### Data set of crystals that contain hafnium with minimum direct gap, longitudinal speed of sound and transverse speed of sound

The data set covers 6 crystals that contain hafnium. For each of them it gives the minimum direct gap, longitudinal speed of sound and transverse speed of sound, calculated with LDA using the unnamed plane-wave code.

| crystal | structure | minimum direct gap (eV) | longitudinal speed of sound (km/s) | transverse speed of sound (km/s) |
|---|---|---|---|---|
| Ca2HfSnO6 | C2/m | 4.16 | 6.84 | 3.742 |
| ZrHf3O8 | Cmmm | 3.77 | 6.60 | 3.493 |
| HfTi2Pb3O9 | Cm | 2.42 | 4.50 | 2.190 |
| HfPbO3 | cubic perovskite | 2.38 | 5.46 | 2.991 |
| HfSnPb2O6 | C2/m | 2.35 | 5.27 | 2.757 |
| HfCd2SnO6 | C2/m | 1.99 | 5.73 | 2.647 |

At the top end of the longitudinal speed of sound range stands Ca2HfSnO6 with 6.84 km/s. The bottom end is HfTi2Pb3O9 with 4.50 km/s. As a tendency, transverse speed of sound and longitudinal speed of sound rise together. Entries with a higher transverse speed of sound generally show a higher longitudinal speed of sound.

One exception is HfPbO3: its transverse speed of sound is higher than that of HfCd2SnO6 (2.991 km/s against 2.647 km/s), yet its longitudinal speed of sound is lower, at 5.46 km/s against 5.73 km/s. Averaged over the 3 crystals that contain lead, the longitudinal speed of sound is 5.08 km/s, against 6.39 km/s for the rest.